## Density and volume per atom in crystals of space group C2/m

The values in the following table are the density and volume per atom of 12 crystals of space group C2/m. I obtained them from PET-OMat-S calculations carried out in UPET.

| crystal | density (g/cm³) | volume per atom (Å³) |
|---|---|---|
| TiAl | 3.8 | 16.3 |
| AgAu3 | 16.2 | 17.9 |
| HfTi5N6 | 6.9 | 10.0 |
| Zr2HfCo6Si6 | 7.2 | 13.5 |
| Sc2Si2O7 | 3.3 | 11.8 |
| Hf3NbN4 | 12.3 | 11.5 |
| SiGe3O8 | 5.6 | 9.3 |
| Al3Ni | 4.1 | 14.1 |
| TiTa4Mo | 13.6 | 17.6 |
| Ga2AsN | 5.4 | 17.5 |
| TiMo2SnS8 | 4.0 | 21.1 |
| Al3Pt | 7.4 | 15.6 |

No crystal here exceeds the volume per atom of TiMo2SnS8, which is 21.1 Å³, and none falls below that of SiGe3O8, which is 9.3 Å³. The volume per atom does not follow the density in any clear way here. The density of a crystal is its mean atomic mass in u divided by its volume per atom in Å³, times 1.6605 to give g/cm³. Among the crystals that contain silicon, 3 in all, the volume per atom averages 11.5 Å³. The remaining crystals average 15.7 Å³.